## Computed mean nearest-neighbour distance and surface energy for a set of films with (10-10) faces

The following data cover 12 films with (10-10) faces. For each crystal they give the mean nearest-neighbour distance and surface energy, calculated with PET-OMAD-S in UPET.

```
crystal           crystal structure    film  mean nearest-neighbour distance (Å)  surface energy (J/m²)
Ta2NbN3(10-10)                P-62m   8.9 Å                               2.1289                   3.14
HfNbC2(10-10)                  R-3m   3.7 Å                               2.1114                   3.00
BP(10-10)                  wurtzite   8.3 Å                               1.8948                   1.74
Al2GaInO6(10-10)              P-3m1  10.9 Å                               1.8935                   1.16
TiS(10-10)                NiAs type   5.6 Å                               2.3965                   1.06
CaCdPb(10-10)                 P-62m  13.3 Å                               3.0572                   0.72
CuAu5Sn6(10-10)               P-3m1   3.7 Å                               2.7093                   0.58
MgCdSe2(10-10)               P6_3mc  11.2 Å                               2.5363                   0.46
MgZnSe2(10-10)               P6_3mc  10.8 Å                               2.4285                   0.46
GaSb(10-10)                wurtzite  11.4 Å                               2.6169                   0.45
Cd2SeS(10-10)                P6_3mc   7.3 Å                               2.4868                   0.40
MgTe(10-10)                wurtzite   4.0 Å                               2.7190                   0.29
```

The data show a tendency for the mean nearest-neighbour distance and the surface energy to move in opposite directions. A crystal with a larger mean nearest-neighbour distance mostly has a lower surface energy. One exception concerns CaCdPb(10-10) and Cd2SeS(10-10). Of the two, CaCdPb(10-10) has the larger mean nearest-neighbour distance, at 3.0572 Å compared with 2.4868 Å. Its surface energy of 0.72 J/m² is nevertheless higher than the 0.40 J/m² found for Cd2SeS(10-10).